Results for crystals of space group C2/m: shear modulus and minimum optical phonon frequency

For 10 crystals of space group C2/m, the shear modulus and minimum optical phonon frequency were calculated with MACE-MPA-0 using MACE, and the table gives the results.

| crystal | shear modulus (GPa) | min. optical phonon at Γ (cm⁻¹) |
|---|---|---|
| Ti2VCrC4 | 190.5 | 154.8 |
| Co2NiPt | 101.8 | 108.6 |
| MnAl2B6 | 110.5 | 134.2 |
| Ba2YCu5S6 | 28.9 | 52.0 |
| Hf2TiWC4 | 205.8 | 84.0 |
| Ti6C5 | 160.6 | 235.5 |
| Ta6MnCoC8 | 126.3 | 78.9 |
| GaInAu2O4 | 38.6 | 44.1 |
| TiTaAl2 | 66.9 | 80.9 |
| HfTiNb2C4 | 189.9 | 140.2 |

In most pairs, the crystal with the higher minimum optical phonon frequency also has the higher shear modulus. The tendency fails for Ti6C5 and Hf2TiWC4. Although Ti6C5 has the higher minimum optical phonon frequency, 235.5 cm⁻¹ against 84.0 cm⁻¹, its shear modulus of 160.6 GPa is lower than the 205.8 GPa of Hf2TiWC4.

The comparison of Co2NiPt with Ta6MnCoC8 gives one more exception. Although Co2NiPt has the higher minimum optical phonon frequency (108.6 cm⁻¹ against 78.9 cm⁻¹), its shear modulus is lower than that of Ta6MnCoC8 (101.8 GPa against 126.3 GPa). Of all entries, Ti6C5 reaches the highest minimum optical phonon frequency (235.5 cm⁻¹) and GaInAu2O4 the lowest (44.1 cm⁻¹).